For 8 films that contain aluminium, the table gives the band gap, electron affinity and ionisation energy as calculated with PBE+D3(BJ) in VASP 6.6.1. Before these calculations, the structures were relaxed with PBE.

| crystal | crystal structure | film | band gap (eV) | electron affinity (eV) | ionisation energy (eV) |
|---|---|---|---|---|---|
| AlInO3(001) | C2/m | 5.9 Å | 1.030 | 5.41 | 6.4 |
| AlGa2P3(010) | Imm2 | 5.8 Å | 0.476 | 5.10 | 5.6 |
| Al2InSbP2(010) | – | 12 Å, Sb at the surface | 0.313 | 4.12 | 4.4 |
| AlCuH4(100) | Cmmm | 5.9 Å | 0.625 | 4.10 | 4.7 |
| Al5As2P3(11-20) | R3m | 4.0 Å | 2.125 | 3.74 | 5.9 |
| Al2GaAs3(100) | Imm2 | 4.1 Å | 1.822 | 3.67 | 5.5 |
| AlN(10-10) | wurtzite | 8.1 Å | 2.520 | 3.10 | 5.6 |
| LaAlO3(100) | I4/mcm | 10.8 Å | 3.759 | 2.38 | 6.1 |

The band gap ranges from 0.313 eV for Al2InSbP2(010) to 3.759 eV for LaAlO3(100). A larger band gap generally goes with a smaller electron affinity. An exception: AlInO3(001), with a larger band gap than Al2InSbP2(010) (1.030 eV against 0.313 eV), has an electron affinity of 5.41 eV, which is larger than the 4.12 eV of Al2InSbP2(010).